This table gives calculated values of the change in volume per atom, maximum gap near the Fermi level and distance to the site's neighbours for 7 point defects in crystals that contain carbon, with every calculation done in VASP 6.6.1 at the PBEsol level.

| crystal | crystal structure | defect | change in volume (%) | max. gap near the Fermi level (eV) | mean distance to neighbours (Å) |
|---|---|---|---|---|---|
| C | diamond | 3.12% N | 0.5 | 3.43 | 1.59 |
| SiCO4 | I4_1md | P-doped, cell of 24 atoms | 3.0 | 1.52 | 1.61 |
| LiC | Immm | P-doped, cell of 32 atoms | 3.1 | 2.32 | 1.63 |
| SiC | zinc blende | 12.5% N | −1.5 | 0.72 | 1.92 |
| Si6GeC5 | R3 | N-doped, cell of 48 atoms | −3.6 | 1.38 | 1.93 |
| TiSiC2 | P3m1 | 4.17% N | −0.4 | 1.16 | 1.96 |
| Si4SnC5 | Cm | Al-doped, cell of 30 atoms | 1.0 | 1.02 | 2.00 |

- The two ends of the range of distance to the site's neighbours are Al-doped Si4SnC5, with the largest distance to the site's neighbours of 2.00 Å, and C with 3.12% N, with the smallest distance to the site's neighbours of 1.59 Å.
- The distance to the site's neighbours and the maximum gap near the Fermi level appear to be inversely linked, since a larger distance to the site's neighbours generally comes with a smaller maximum gap near the Fermi level in this set.
- An example that breaks the trend is TiSiC2 with 4.17% N, whose distance to the site's neighbours of 1.96 Å is larger than the 1.92 Å of SiC with 12.5% N, but whose maximum gap near the Fermi level of 1.16 eV is larger than the 0.72 eV of SiC with 12.5% N.